### Data on mean nearest-neighbour distance and density for crystals that contain bismuth

The table below holds the mean nearest-neighbour distance and density of 10 crystals that contain bismuth, obtained from PET-OMat-S calculations performed in UPET.

```
crystal        structure  mean nearest-neighbour distance (Å)  density (g/cm³)
Ag2AuBi            F-43m                                 3.02            12.16
BaSrHf2Au4Bi4        R3m                                 2.95            10.26
InAu4Bi               R3                                 2.91            14.43
Al2W2BiSb           Amm2                                 2.80            11.47
BiP                  R3m                                 2.76             7.59
In3BiP2            I-4m2                                 2.66             5.57
BiSbSe4             Cmcm                                 2.56             4.85
BaNaSnBiO6         F-43m                                 2.26             6.54
B2BiAs             P-4m2                                 2.20             7.33
NbBiO4              Pnna                                 1.97             6.92
```

At the extremes of density lie InAu4Bi, with 14.43 g/cm³, and BiSbSe4, with 4.85 g/cm³. A higher density mostly goes with a larger mean nearest-neighbour distance. Compared with In3BiP2, B2BiAs has a higher density, 7.33 g/cm³ against 5.57 g/cm³, and nevertheless a smaller mean nearest-neighbour distance, 2.20 Å against 2.66 Å. The 3 crystals that contain gold have a mean density of 12.28 g/cm³, the others one of 7.18 g/cm³.